This entry collects gap between filled and empty levels and maximum atomic spin moment for 10 point defects in crystals that contain silicon. The values come from PBEsol calculations carried out in GPAW 26.7.0.

\begin{tabular}{lrrrr}
\hline
crystal & crystal structure & defect & gap between filled and empty levels (eV) & max. spin moment of an atom (μB) \\
\hline
SnSiO4 & C222\_1 & 12.5\% P & 0.72 & 0.31 \\
Ti3SiO8 & P-4m2 & As-doped, cell of 24 atoms & 0.32 & 0.29 \\
SiO2 & P4\_32\_12 & 12.5\% B & 0.17 & 0.14 \\
In2SiGeO7 & Cm & 16.7\% Mg & 0.14 & 0.18 \\
Tl2SiF6 & Fm-3m & Tl vacancy, cell of 35 atoms & 0.08 & 0.33 \\
ZnSiO3 & Ibam & 25\% In & 0.03 & 0.15 \\
Mg4TiSiO8 & P3m1 & 12.5\% F & 0.00 & 0.73 \\
Si3Ge3N8 & C2 & Ge vacancy (site 2 of 2), cell of 27 atoms & 0.00 & 0.25 \\
SiC & zinc blende & Li-doped, cell of 54 atoms & 0.00 & 0.06 \\
HfSiO4 & I4\_1/amd & Mn-doped, cell of 36 atoms & 0.00 & 3.15 \\
\hline
\end{tabular}

In this table there is no clear relation between the maximum atomic spin moment and the gap between filled and empty levels.